Crystals that contain ruthenium: density, mean nearest-neighbour distance and minimum direct gap

This screening covers 8 crystals that contain ruthenium. For each crystal, the density, mean nearest-neighbour distance and minimum direct gap were computed at the optB88-vdW level using SIESTA 5.4.2.

| crystal | density (g/cm³) | mean nearest-neighbour distance (Å) | minimum direct gap (eV) |
|---|---|---|---|
| Mg2RuH6 (Fm-3m) | 3.5 | 1.8351 | 3.1 |
| Ca2RuH6 (Fm-3m) | 3.4 | 1.9067 | 2.5 |
| Sr2RuH6 (Fm-3m) | 4.3 | 1.9503 | 2.3 |
| Ba2RuH6 (Fm-3m) | 4.9 | 1.9957 | 2.1 |
| NbRuAs (half-Heusler) | 8.3 | 2.5945 | 1.6 |
| NbRuP (half-Heusler) | 7.4 | 2.5395 | 1.5 |
| NbRuBi (half-Heusler) | 10.5 | 2.7429 | 1.4 |
| NbRuSb (half-Heusler) | 8.7 | 2.6925 | 1.4 |

Of all crystals listed, NbRuBi has the highest density (10.5 g/cm³). Ca2RuH6 has the lowest density (3.4 g/cm³). In this table, density and mean nearest-neighbour distance mostly rise together. A few crystals may depart from this. The trend does not hold for Mg2RuH6 and Ca2RuH6. Mg2RuH6 has a higher density than Ca2RuH6 (3.5 g/cm³ and 3.4 g/cm³). Its mean nearest-neighbour distance of 1.8351 Å is still smaller than the 1.9067 Å of Ca2RuH6. Splitting the table helps here. The 4 crystals that contain niobium average 8.7 g/cm³ in density, and the rest average 4.0 g/cm³.